## Calculated minimum direct gaps of crystals of two elements

In the table, calculated values of the minimum direct gaps are given for 20 crystals of two elements. The calculations were performed with SIESTA 5.4.2 at the vdW-DF level. The mean atomic mass is not a result of the calculations but follows directly from the chemical formula.

| crystal | mean atomic mass (u) | minimum direct gap (eV) |
|---|---|---|
| Si3N4 (P6_3/m) | 20 | 4.457 |
| SiC3 (Imm2) | 16 | 1.603 |
| CaF2 (fluorite) | 26 | 7.432 |
| HgS (P3_221) | 116 | 0.731 |
| SiO2 (I4_1/amd) | 20 | 6.072 |
| MgSe (rock salt) | 52 | 2.435 |
| MgH2 (Pnma) | 9 | 3.708 |
| Al2O3 (R3m) | 20 | 4.192 |
| BaF2 (Pnma) | 58 | 7.048 |
| ScN (rock salt) | 29 | 1.059 |
| SiGe (wurtzite) | 50 | 0.431 |
| PbF2 (fluorite) | 82 | 4.602 |
| ZnO (rock salt) | 41 | 1.969 |
| HfO2 (I4_1/amd) | 70 | 4.633 |
| Mg2C3 (Pnnm) | 17 | 2.618 |
| Si3N4 (Fd-3m) | 20 | 3.428 |
| CaF2 (Pnma) | 26 | 7.584 |
| CaF2 (rutile) | 26 | 6.719 |
| MgH2 (rutile) | 9 | 4.907 |
| CaF2 (Pmc2_1) | 26 | 6.560 |

The mean atomic mass and the minimum direct gap appear to be unrelated within this set.